The table below collects the density and volume per atom for 9 crystals with the rock-salt structure, computed with PW91 in Quantum ESPRESSO. Mean atomic mass is different: there is no calculation behind it, just the chemical formula.

```
crystal  density (g/cm³)  volume per atom (Å³)  mean atomic mass (u)
ZrC                 6.57                13.050                  51.6
YN                  5.80                14.728                  51.5
AgF                 6.73                15.651                  63.4
YP                  4.37                22.753                  59.9
YAs                 5.51                24.675                  81.9
PbS                 7.37                26.965                 119.6
YSb                 5.88                29.770                 105.3
LuBi               10.63                29.978                 192.0
YBi                 7.81                31.672                 148.9
```

If we look down the volume per atom column, YBi has the largest volume per atom, 31.672 Å³, while ZrC has the smallest volume per atom, 13.050 Å³. On the whole, volume per atom and mean atomic mass go up together, in the sense that crystals whose volume per atom is larger mostly have a higher mean atomic mass. Take YN and ZrC, though. The volume per atom of YN is larger, 14.728 Å³ to 13.050 Å³, but its mean atomic mass, at 51.5 u, is lower than the 51.6 u of ZrC. For YN 14.728 Å³, YP 22.753 Å³, YAs 24.675 Å³, YSb 29.770 Å³, YBi 31.672 Å³, where one element steps down a group, the volume per atom increases from each crystal to the next.